Change in volume per atom and distance to the site's neighbours of zirconium-doped crystals that contain oxygen

Below you will find 15 zirconium-doped crystals that contain oxygen with their change in volume per atom and distance to the site's neighbours, all of them computed with PET-OMat-S in UPET.

```
crystal    crystal structure                                                               defect  change in volume (%)  mean distance to neighbours (Å)
IrO2                P4_2/mnm                                           Zr-doped, cell of 24 atoms                  2.58                           2.0752
La2O3                  P-3m1                                           Zr-doped, cell of 30 atoms                 -2.83                           2.2579
BiVO4                 I4_1/a                                           Zr-doped, cell of 24 atoms                 -4.33                           2.2688
ScTaO4                  P2/c                                           Zr-doped, cell of 24 atoms                  1.06                           2.1199
TiZnO3                   R3c                                           Zr-doped, cell of 40 atoms                  1.72                           2.0372
Li2TaNbO6                R-3                                           Zr-doped, cell of 40 atoms                  1.14                           2.0909
NaScO2              I4_1/amd                                           Zr-doped, cell of 32 atoms                  1.12                           2.1753
MgTi2CdO6                 R3                                           Zr-doped, cell of 40 atoms                  1.75                           2.1087
BaTiO3                  Amm2  Zr-doped, +0.5% biaxial strain in the (001) plane, cell of 30 atoms                  0.64                           2.0633
HfO2                P4_2/nmc                                           Zr-doped, cell of 24 atoms                  0.33                           2.2479
Sr2TiTaO6               I4/m                                           Zr-doped, cell of 40 atoms                  0.70                           2.0898
AlGa3O6                   R3                                           Zr-doped, cell of 40 atoms                  2.93                           2.0987
Y2TaNbO8                  C2                                           Zr-doped, cell of 24 atoms                 -2.81                           2.2555
Sr2TiO4               I4/mmm                                           Zr-doped, cell of 35 atoms                  2.56                           2.0772
LiNbZnO4              P4_322                                           Zr-doped, cell of 28 atoms                  1.39                           2.1121
```

As a rule, a larger distance to the site's neighbours goes with a smaller change in volume per atom in this table, with some exceptions. Compare Zr-doped MgTi2CdO6 and Zr-doped BaTiO3: the distance to the site's neighbours is larger for Zr-doped MgTi2CdO6 (2.1087 Å, against 2.0633 Å), but the change in volume per atom is larger (1.75 %, against 0.64 %).